## Computed volume per atom, estimated Vickers hardness and elastic constant C44 for crystals of space group P-4m2

This table contains volume per atom, estimated Vickers hardness and elastic constant C44 of 8 crystals of space group P-4m2, computed at the PBEsol level with Quantum ESPRESSO.

| crystal | volume per atom (Å³) | estimated Vickers hardness (GPa) | C44 (GPa) |
|---|---|---|---|
| Al3GaSb4 | 29.0 | 5 | 37.76 |
| Al4Sb3As | 27.5 | 5 | 39.45 |
| AlInAs2 | 25.3 | 5 | 41.92 |
| AlIn3P4 | 24.0 | 5 | 46.18 |
| Ga2AsN | 16.4 | 7 | 67.68 |
| SiGe3 | 22.0 | 8 | 65.02 |
| Si3Ge | 20.6 | 9 | 71.76 |
| GaBAs2 | 17.8 | 10 | 80.24 |

Where the elastic constant C44 is higher, the volume per atom is usually smaller. An exception is seen for Si3Ge and Ga2AsN: Si3Ge has the higher elastic constant C44 of the two (71.76 GPa against 67.68 GPa), yet its volume per atom is larger (20.6 Å³ against 16.4 Å³). Among the listed crystals, 4 contain aluminium. Their mean volume per atom is 26.4 Å³, compared with 19.2 Å³ for the rest.